For 11 crystals that contain silver, the table gives the band gaps that VASP 6.6.1 yields at the MS2 level. A relaxation with PBE precedes these calculations and fixes the structures. The formula alone fixes the mean atomic mass, so the calculations do not affect it.

```
crystal      structure  band gap (eV)  mean atomic mass (u)
NaAgIBr            R3m           2.35                  84.4
Ag4Br3Cl         Pm-3m           0.94                  88.3
Hf12CoAgBi4      P-62m           0.00                 174.7
Hf2Ag             Cmcm           0.00                 155.0
Nb2AgRu3          R-3m           0.00                  99.5
AgGaS2           I-42d           1.22                  60.4
LiAgIBr            R3m           2.41                  80.4
NiAg              R-3m           0.00                  83.3
KAgIBr             R3m           2.53                  88.4
RbAgIBr            R3m           2.49                 100.0
Nb2Cu3Ag          R-3m           0.00                  80.7
```

Going down the group in LiAgIBr 2.41 eV, NaAgIBr 2.35 eV, KAgIBr 2.53 eV, RbAgIBr 2.49 eV, the band gap does not move in one direction only. Sorting by the mean atomic mass leaves the band gap without any clear pattern. The 4 crystals that contain iodine have a mean band gap of 2.45 eV, the others one of 0.31 eV. LiAgIBr and Nb2Cu3Ag have nearly the same mean atomic mass (80.4 u and 80.7 u) but clearly different values of the band gap (2.41 eV and 0.00 eV).